### Calculated band gap and ionisation energy of films with (10-10) faces

Collected here are the band gap and ionisation energy of 8 films with (10-10) faces, as obtained from LDA calculations in VASP 6.6.1. Structural relaxation had already been done with r2SCAN, and the calculations use those structures.

| crystal | crystal structure | film | band gap (eV) | ionisation energy (eV) |
|---|---|---|---|---|
| SiGe(10-10) | wurtzite | 16.9 Å, H-capped | 0.5 | 4.4 |
| LiAgCl2(10-10) | R-3m | 5.4 Å | 2.2 | 6.2 |
| CdS(10-10) | wurtzite | 7.1 Å | 1.5 | 6.2 |
| CsCdBr3(10-10) | P6_3/mmc | 19.8 Å | 2.8 | 6.0 |
| ZrHfC2(10-10) | R-3m | 3.8 Å | 0.3 | 3.9 |
| Ga6SbAs5(10-10) | P31m | 18.2 Å | 0.6 | 4.9 |
| ZnPbSeS(10-10) | P6_3mc | 10.2 Å | 1.1 | 5.5 |
| GeSn(10-10) | wurtzite | 3.7 Å, H-capped | 1.3 | 5.0 |

A tendency can be seen for the ionisation energy to be higher in crystals whose band gap is larger. Compared with CdS(10-10), CsCdBr3(10-10) has the larger band gap (2.8 eV against 1.5 eV). Even so, its ionisation energy is lower: 6.0 eV against 6.2 eV.